# Calculated band gap, maximum zone-centre phonon frequency without LO shift and refractive index of crystals that contain magnesium

Listed here are 9 crystals that contain magnesium with their band gap, maximum zone-centre phonon frequency without LO shift and refractive index. All values were calculated with PBEsol in VASP.

| crystal | band gap (eV) | max. phonon at Γ, no LO shift (cm⁻¹) | long-wavelength refractive index |
|---|---|---|---|
| MgH2 (Pbcn) | 3.41 | 1465.1 | 2.06 |
| CaMgTe2 (P3m1) | 2.26 | 244.0 | 2.24 |
| MgTiO3 (C2/m) | 2.78 | 838.8 | 2.13 |
| Mg4ZrSnO8 (F-43m) | 2.58 | 760.2 | 1.94 |
| Mg4ZnCdO6 (P2/m) | 2.41 | 608.2 | 1.98 |
| Mg6WTeO12 (R-3) | 3.34 | 832.4 | 1.93 |
| Mg4CdO5 (I-4m2) | 1.81 | 637.7 | 1.89 |
| Mg2SiGeO6 (C2/m) | 3.62 | 768.1 | 1.91 |
| Mg3ZnSe4 (P-43m) | 2.08 | 305.1 | 2.30 |

At 1465.1 cm⁻¹, the maximum zone-centre phonon frequency without LO shift of MgH2 is the highest in the table, while CaMgTe2 has the lowest, 244.0 cm⁻¹. In general, a higher maximum zone-centre phonon frequency without LO shift goes with a larger band gap in this table, though not in every case. One case against the tendency: MgTiO3, with a higher maximum zone-centre phonon frequency without LO shift than Mg2SiGeO6 (838.8 cm⁻¹ against 768.1 cm⁻¹), has a band gap of 2.78 eV, which is smaller than the 3.62 eV of Mg2SiGeO6.